### Calculated maximum shift of a host atom, density of states near the Fermi level and outward shift of the neighbours of point defects in crystals that contain silicon

Each of the 15 point defects in crystals that contain silicon in the table was calculated with r2SCAN using VASP 6.6.1, and the columns give their maximum shift of a host atom, density of states near the Fermi level and outward shift of the neighbours.

```
crystal     crystal structure                                                                  defect  max. shift of a host atom (Å)  DOS within 0.4 eV of the Fermi level (states/eV per atom)  mean outward shift of neighbours (Å)
Si4GeC3                 P-43m                                            Si vacancy, cell of 31 atoms                           1.73                                                      0.108                                 -0.43
Si4GeSn2C5                 Pm                        C-on-Sn antisite (4-fold site), cell of 24 atoms                           0.50                                                      0.126                                 -0.06
TiIrSi2                Pmc2_1              Si vacancy (next to 4 Ir, 2 Si and 3 Ti), cell of 31 atoms                           0.41                                                      0.546                                 -0.07
Si4Ge2SnC3               P3m1                        C-on-Ge antisite (site 1 of 2), cell of 30 atoms                           0.34                                                      0.101                                 -0.32
Ta2NbSi6                 C222                                     Si-on-Ta antisite, cell of 36 atoms                           0.26                                                      0.294                                  0.00
ZrTi3Si8                 Amm2              Si vacancy (next to 6 Si, 4 Ti and 2 Zr), cell of 35 atoms                           0.22                                                      0.285                                 -0.03
Si3Sn                    C2/m                       Sn-on-Si antisite (site 2 of 3), cell of 32 atoms                           0.20                                                      0.141                                  0.16
TiSi                     Pnma                                            Si vacancy, cell of 31 atoms                           0.12                                                      0.523                                 -0.02
W4MoSi10                 Immm               Si vacancy (next to 1 Mo, 5 Si and 4 W), cell of 29 atoms                           0.12                                                      0.313                                 -0.02
W2MoSi6                  Fmmm               Si vacancy (next to 1 Mo, 5 Si and 4 W), cell of 26 atoms                           0.11                                                      0.345                                  0.00
PdSi                     Pnma                                     Si-on-Pd antisite, cell of 32 atoms                           0.11                                                      0.305                                  0.03
ZrWSi                   P-62m                     Si vacancy (next to 3 W and 6 Zr), cell of 26 atoms                           0.09                                                      0.705                                  0.04
YAlSi                    Cmcm                                            Si vacancy, cell of 35 atoms                           0.07                                                      0.304                                 -0.01
MgIr2Si               Heusler                                     Si-on-Ir antisite, cell of 32 atoms                           0.04                                                      0.254                                  0.01
W2MoSi4Ge2               Fmm2  Ge-on-Si antisite (next to 4 Ge, 1 Mo, 1 Si and 4 W), cell of 27 atoms                           0.03                                                      0.132                                  0.02
```

There is a general tendency in the table for the maximum shift of a host atom to be smaller when the outward shift of the neighbours is larger. The Sn-on-Si antisite in Si3Sn and the Si vacancy in YAlSi go against this trend. The Sn-on-Si antisite in Si3Sn has the larger outward shift of the neighbours of the two (0.16 Å against -0.01 Å), yet its maximum shift of a host atom, 0.20 Å, is larger than that of the Si vacancy in YAlSi, 0.07 Å. Taking the 3 crystals that contain carbon as one group and the rest as another, the mean outward shift of the neighbours comes to -0.27 Å and 0.01 Å.